Band gap, effective hole mass and effective electron mass of crystals of three elements

The table lists the band gap, effective hole mass and effective electron mass of 7 crystals of three elements, calculated with PBE+D2 in Quantum ESPRESSO. Structural relaxation preceded these calculations and was performed with PBE. The mean atomic mass given in the table derives from the formula alone.

| crystal | structure | band gap (eV) | mean atomic mass (u) | hole mass (mₑ) | electron mass (mₑ) |
|---|---|---|---|---|---|
| CdSiAs2 | I-42d | 0.370 | 73 | 0.07 | 0.04 |
| Al4Sb3As | Amm2 | 0.419 | 69 | 0.16 | 0.09 |
| Si4SnC5 | P3m1 | 0.619 | 29 | 0.61 | 0.36 |
| MgSiAs2 | I-42d | 1.256 | 51 | 0.21 | 0.36 |
| Al4AsP3 | Amm2 | 1.351 | 34 | 0.30 | 0.31 |
| Si4GeC5 | P3m1 | 1.486 | 25 | 0.56 | 0.37 |
| SiGe5N8 | F-43m | 1.915 | 36 | 0.71 | 0.39 |

The effective electron mass and the band gap tend to increase together across the table. Si4SnC5 departs from this tendency: its effective electron mass is larger than that of Al4AsP3 (0.36 mₑ against 0.31 mₑ), yet its band gap is smaller (0.619 eV against 1.351 eV). Of the crystals listed, SiGe5N8 has the largest band gap (1.915 eV) and CdSiAs2 the smallest (0.370 eV).

Compared with measurement, the band gaps from PBE+D2 are typically too small.